For 6 crystals that contain oxygen, the refractive index at 589 nm with excitons and exciton binding energy were calculated with G0W0+BSE, using VASP 6.6.1, and are collected in the following table. Structural relaxation had been carried out beforehand with r2SCAN+D3(BJ). The column with the mean atomic mass is given by the formula alone and is not a calculated result.

| crystal | structure | refractive index at 589 nm, with excitons | mean atomic mass (u) | binding energy of the lowest direct exciton (eV) |
|---|---|---|---|---|
| SO2 | Aea2 | 1.563 | 21.35 | 3.637 |
| TiP2O6F2 | P-3m1 | 1.770 | 22.16 | 1.338 |
| BaP2H4O4 | Ccce | 1.722 | 24.30 | 1.329 |
| SeO2 | Aea2 | 2.000 | 36.99 | 1.633 |
| AgCNO | P2_1/m | 2.000 | 37.47 | 0.736 |
| TiSb2O6F2 | P-3m1 | 2.176 | 38.67 | 0.593 |

The refractive index at 589 nm with excitons ranges from 1.563 for SO2 to 2.176 for TiSb2O6F2. A tendency can be seen for the mean atomic mass to be higher where the refractive index at 589 nm with excitons is higher. An exception is seen with TiP2O6F2 and BaP2H4O4: TiP2O6F2 has the higher refractive index at 589 nm with excitons (1.770 against 1.722), yet its mean atomic mass (22.16 u) is lower than that of BaP2H4O4 (24.30 u).